### Density and lattice parameter a in a set of crystals with the wurtzite structure

We calculated the density and lattice parameter a of 10 crystals with the wurtzite structure with WC in SIESTA, and the table collects the results. The mean atomic mass was obtained from the chemical formula rather than from the calculations.

| crystal | density (g/cm³) | a (Å) | mean atomic mass (u) |
|---|---|---|---|
| GeC | 5.788 | 3.24 | 42 |
| AgCl | 4.548 | 4.24 | 72 |
| HgS | 7.488 | 4.20 | 116 |
| CdSe | 5.593 | 4.32 | 96 |
| GaSb | 5.475 | 4.33 | 96 |
| LiCl | 1.684 | 3.98 | 21 |
| GaN | 6.020 | 3.20 | 42 |
| BN | 3.462 | 2.55 | 12 |
| GaP | 4.080 | 3.86 | 50 |
| GaAs | 5.197 | 4.02 | 72 |

The mean atomic mass and the lattice parameter a tend to rise together: a higher mean atomic mass usually means a larger lattice parameter a. For GeC and LiCl, the mean atomic mass is 42 u and 21 u, and the lattice parameter a is 3.24 Å and 3.98 Å. Here the crystal with the higher mean atomic mass has the smaller lattice parameter a, against the tendency. One element descends its group in the series GaN 3.20 Å, GaP 3.86 Å, GaAs 4.02 Å, GaSb 4.33 Å, and the lattice parameter a becomes larger at each step.